Gap between filled and empty levels and maximum atomic spin moment of point defects in crystals that contain chlorine from calculation

Covered here: 6 point defects in crystals that contain chlorine, each with its gap between filled and empty levels and maximum atomic spin moment as calculated by MS2 in VASP 6.6.1. Relaxation of the structures had been done with PBEsol ahead of these runs.

| crystal | crystal structure | defect | gap between filled and empty levels (eV) | max. spin moment of an atom (μB) |
|---|---|---|---|---|
| LaB2ClO4 | P-1 | N-doped, cell of 32 atoms | 1.4 | 0.57 |
| Cs6BrCl5 | Cmmm | 10% Se | 0.6 | 0.50 |
| CsICl2 | R-3m | Te-doped, cell of 32 atoms | 0.0 | 0.41 |
| Rb2CdCl4 | I4/mmm | Cd vacancy, cell of 34 atoms | 0.0 | 0.22 |
| CaH2CClO3 | C2/m | Li interstitial, cell of 33 atoms | 0.4 | 0.17 |
| LiBiCl6 | R-3 | Zn-doped, cell of 32 atoms | 0.0 | 0.04 |

Gap between filled and empty levels and maximum atomic spin moment tend to rise together here: where the gap between filled and empty levels is larger, the maximum atomic spin moment is usually larger too. For the Li interstitial in CaH2CClO3 (gap between filled and empty levels 0.4 eV, maximum atomic spin moment 0.17 μB) and Te-doped CsICl2 (gap between filled and empty levels 0.0 eV, maximum atomic spin moment 0.41 μB), the tendency fails: the larger gap between filled and empty levels belongs to the Li interstitial in CaH2CClO3, yet its maximum atomic spin moment is smaller.